### Computed mean nearest-neighbour distance and work function for films that contain oxygen

The mean nearest-neighbour distance and work function of 7 films that contain oxygen are listed in the table below. All values were calculated with PBE+D3 in CP2K.

```
crystal	crystal structure	film	mean nearest-neighbour distance (Å)	work function (eV)
Sr2CuO3(001)	Immm	6.4 Å	2.17	2.0
CsO2(100)	I4/mmm	8.9 Å	1.92	3.5
Mg2ZnHgO4(110)	–	8 Å, Hg at the surface	2.11	3.8
Bi2SO2(100)	I4/mmm	5.7 Å	2.41	4.5
CdO(110)	rock salt	10.0 Å	2.31	4.9
MgCuO2(001)	–	8 Å, Cu at the surface	2.08	5.2
GeO2(001)	I4_1/amd	6.8 Å	1.92	6.8
```

A clear correlation between work function and mean nearest-neighbour distance is not found in the present data.